This entry gives the calculated maximum lasting d-shell moment, quasiparticle mass enhancement and maximum instantaneous d-shell moment for 16 crystals that contain selenium, obtained with PBEsol+DMFT in w2dynamics. The crystal structures come from an earlier relaxation with a different method, r2SCAN+D3(BJ). The DMFT results are for the paramagnetic state at 600 K.

```
crystal	max. lasting moment of a d shell (μB)	mass enhancement	max. instantaneous moment of a d shell (μB)
VSn3Se8 (P-3m1)	1.4	1.986	2.1
ZrHfV2Se8 (C2/m)	1.1	1.943	2.0
VSnSe4 (P2/m)	1.0	1.769	2.0
V3SnSe8 (P-3m1)	0.9	1.760	2.0
VSe2 (P6_3/mmc)	0.6	1.621	1.9
V2WSe4S2 (P3m1)	0.6	1.566	1.9
V2Se (P4/nmm)	0.3	1.295	1.9
TiSe2 (Pa-3)	0.2	1.242	1.5
Ni2PtSe6 (R-3)	0.1	1.143	1.1
PdSe2 (Pnnm)	0.1	1.098	0.9
TiNbSe (P4/nmm)	0.1	1.142	1.7
TiSe2 (R3m)	0.1	1.088	1.5
NiSe2 (P6_3mc)	0.1	1.101	1.0
TiWSe2S2 (P3m1)	0.1	1.079	1.5
TiMoSe2S2 (P3m1)	0.1	1.097	1.8
TiSeS (P6_3mc)	0.0	1.093	1.5
```

The maximum lasting d-shell moment and the quasiparticle mass enhancement mostly rise together: a larger maximum lasting d-shell moment usually comes with a larger quasiparticle mass enhancement. One exception involves TiWSe2S2 and TiSeS. The maximum lasting d-shell moment of TiWSe2S2 (0.1 μB) exceeds that of TiSeS (0.0 μB), while its quasiparticle mass enhancement (1.079) is smaller than that of TiSeS (1.093). A mean quasiparticle mass enhancement of 1.706 holds for the 7 crystals that contain vanadium, against 1.120 for the rest. Of all entries, VSn3Se8 has the largest quasiparticle mass enhancement (1.986) and TiWSe2S2 the smallest quasiparticle mass enhancement (1.079).